## Density, mean nearest-neighbour distance and formation energy of crystals of space group Cm that contain carbon

The table collects PBE results from SIESTA for the density, mean nearest-neighbour distance and formation energy of 20 crystals of space group Cm that contain carbon. Unlike the other columns, the mean atomic mass comes directly from the formula rather than from the calculations.

```
crystal      mean atomic mass (u)  density (g/cm³)  mean nearest-neighbour distance (Å)  formation energy (eV/atom)
Na2LiC3N3O3                    15              1.8                                1.509                     -0.9683
ZrSi5SnC5                      34              4.3                                1.961                      0.1473
TaSi5SnC5                      42              5.3                                1.945                      0.1986
Si5SnPbC5                      44              4.8                                1.981                      0.4209
SiGe2C                         46              4.5                                2.090                      0.4825
Si4Ge4SnC3                     46              4.4                                2.046                      0.4251
Si5Ge4SnC2                     48              4.2                                2.159                      0.2597
Zr3Nb3CN5                      53              7.6                                2.218                     -1.4392
Si5Ge4PbC2                     55              4.7                                2.164                      0.3380
Si4GeSn4C3                     58              4.9                                2.092                      0.4880
Zr3HfC2N2                      63              8.3                                2.310                     -1.5205
TiTa2Nb2C5                     66              9.8                                2.205                     -0.7344
SiSn2C                         69              5.6                                2.225                      0.4000
Zr2Hf2CN3                      74             10.1                                2.281                     -1.7447
Ta3Nb3CN5                      75             11.5                                2.208                     -1.1994
W4Si5C3                        76             10.1                                2.156                      0.3718
Ta2NbCN2                       82             11.6                                2.109                     -1.0482
Hf2Ta2NbCN4                    88             12.8                                2.188                     -1.3333
TaWCN                          98             15.0                                2.193                     -0.7204
SiPb2C                        114              8.2                                2.265                      0.5306
```

The largest mean nearest-neighbour distance belongs to Zr3HfC2N2, with 2.310 Å. At the other end, the mean nearest-neighbour distance of Na2LiC3N3O3 is smallest, with 1.509 Å. The data show a broad trend in which the mean nearest-neighbour distance is larger where the mean atomic mass is higher. The tendency does not hold for Ta2NbCN2 and Zr3Nb3CN5. With a mean atomic mass of 82 u, Ta2NbCN2 exceeds Zr3Nb3CN5 (53 u) in this respect, but its mean nearest-neighbour distance of 2.109 Å is smaller than that of Zr3Nb3CN5, which is 2.218 Å.